Computed band gaps across crystals of space group Cmcm

This section collects band gaps for 15 crystals of space group Cmcm. The values are results of HSE06 calculations carried out with the unnamed code. The crystal structures used here had been relaxed beforehand with PBE. The mean atomic mass requires no calculation of the crystal. It is obtained from the formula alone.

\begin{tabular}{lrr}
\hline
crystal & mean atomic mass (u) & band gap (eV) \\
\hline
YAl2N3 & 30.82 & 2.9 \\
YSc2N3 & 36.81 & 1.5 \\
CdSeO4 & 42.56 & 3.6 \\
KTaO3 & 53.61 & 5.7 \\
PbSbClO2 & 79.28 & 2.9 \\
Cu3Se2S & 63.44 & 0.0 \\
RbKNiO2 & 43.05 & 3.8 \\
MgSeO4 & 27.88 & 5.0 \\
Fe4O5 & 33.71 & 0.0 \\
Na2FeO4 & 23.69 & 2.9 \\
LiTaO3 & 47.18 & 5.3 \\
Ni3Se2S & 61.01 & 0.0 \\
Zn3Se2S & 64.36 & 1.5 \\
TaAgO3 & 67.36 & 3.3 \\
TaCuO3 & 58.50 & 3.0 \\
\hline
\end{tabular}

The band gap does not follow the mean atomic mass in any evident way for this set of crystals.